Calculated density, formation energy and volume per atom for crystals of space group Amm2 that contain antimony

The table lists the density, formation energy and volume per atom of 8 crystals of space group Amm2 that contain antimony, calculated with SCAN in VASP. The mean atomic mass does not come from the calculations. It follows from the formula.

| crystal | mean atomic mass (u) | density (g/cm³) | formation energy (eV/atom) | volume per atom (Å³) |
|---|---|---|---|---|
| TaSbO5 | 54.67 | 6.674 | -2.2376 | 13.603 |
| Sc5HfFeSb2 | 78.07 | 6.096 | -0.5283 | 21.265 |
| Al4SbAs3 | 56.81 | 3.870 | -0.4681 | 24.372 |
| ScHf5FeSb2 | 137.42 | 11.258 | -0.4502 | 20.270 |
| Sc2Hf4FeSb2 | 122.58 | 9.990 | -0.4302 | 20.376 |
| Al4Sb3As | 68.52 | 4.112 | -0.2756 | 27.666 |
| In4Sb3As | 112.44 | 5.642 | -0.1963 | 33.093 |
| Al2In4B2Sb3As5 | 79.67 | 5.329 | -0.0604 | 24.827 |

TaSbO5 shows the lowest formation energy, -2.2376 eV/atom, and Al2In4B2Sb3As5 the highest, -0.0604 eV/atom. A larger volume per atom tends to go with a higher formation energy. Compare Sc5HfFeSb2 with ScHf5FeSb2: Sc5HfFeSb2 has the larger volume per atom (21.265 Å³ versus 20.270 Å³) but the lower formation energy (-0.5283 eV/atom versus -0.4502 eV/atom).